### Density, formation energy and effective electron mass of crystals of space group C222

The table lists density, formation energy and effective electron mass for 12 crystals of space group C222. All values were calculated with r2SCAN in the unnamed code.

```
crystal       density (g/cm³)  formation energy (eV/atom)  electron mass (mₑ)
In6SbAsP4               5.055                     −0.3300                0.04
Al2Ga4P3N3              4.287                     −0.5908                0.19
Mg4Cd5HgTe10            5.114                     −0.7235                0.14
Sn2CO6                  3.893                     −1.1514                0.42
Ge2CO6                  3.594                     −1.3486                0.48
Si2CO6                  2.635                     −2.2369                0.54
Si2SnO6                 3.101                     −2.4590                0.62
Si4GeSnO12              2.995                     −2.5079                0.80
Si2GeO6                 2.864                     −2.5660                0.53
ZrHfGe2O8               6.099                     −2.6555                0.55
Zr3GeO8                 4.927                     −3.1632                1.97
Zr3HfO8                 5.627                     −3.7230                0.66
```

Knowing the density of a crystal in this table says little about its effective electron mass. The density ranges from 2.635 g/cm³ for Si2CO6 to 6.099 g/cm³ for ZrHfGe2O8.